**Calculated ionisation energy and band gap of films with (100) faces**

For 11 films with (100) faces, the ionisation energy and band gap were computed with LAK, using VASP. The results are given in the table. All structures used here were first relaxed with PBE.

```
crystal,crystal structure,film,ionisation energy (eV),band gap (eV)
MgCd4TeS4(100),I-4m2,8.6 Å,5.5,1.550
NbVO5(100),Pmn2_1,7.4 Å,7.4,2.515
In5Sb3As2(100),I-4m2,9.2 Å,4.8,0.906
GeO2(100),rutile,11.2 Å,8.9,2.655
Cd4HgS5(100),I-4m2,8.4 Å,6.2,1.818
SiO2(100),Pna2_1,5.1 Å,8.8,6.057
InAlN2(100),Pna2_1,14.4 Å,5.4,1.378
TiO2(100),C2/m,5.9 Å,8.3,3.774
BaSeO4(100),Pnma,4.6 Å,7.4,4.701
ZrO2(100),–,"9 Å, Zr at the surface",5.4,3.362
Nb2O5(100),C2/m,19.4 Å,6.2,1.900
```

Crystals with a higher ionisation energy mostly have a larger band gap as well, though this is a tendency and not a strict rule. GeO2(100) and BaSeO4(100) go against this trend. GeO2(100) has the higher ionisation energy of the two (8.9 eV against 7.4 eV), yet its band gap (2.655 eV) is smaller than that of BaSeO4(100) (4.701 eV).